In the following table you will find 6 crystals that contain nitrogen together with their Debye temperature, formation energy, Young's modulus and longitudinal speed of sound. All of these numbers were calculated with PBEsol in VASP.

```
crystal          elastic Debye temperature (K)  formation energy (eV/atom)  Young's modulus (GPa)  longitudinal speed of sound (km/s)
Ta2WCN2 (P3m1)                             614                       -0.92                 626.50                                6.83
B4P3N (Cm)                                1094                       -0.31                 376.21                               11.46
YScN2 (P4/nmm)                             723                       -1.93                 332.77                                8.39
Ge5SnN8 (I-4)                              548                       -0.07                 216.44                                6.88
AlTlPN (Pmc2_1)                            322                       -0.21                 107.10                                4.85
CsNO3 (R3m)                                151                       -1.14                  12.82                                2.44
```

The formation energy ranges from -1.93 eV/atom for YScN2 to -0.07 eV/atom for Ge5SnN8. There is no clear tendency linking the Debye temperatures and the formation energies of these crystals.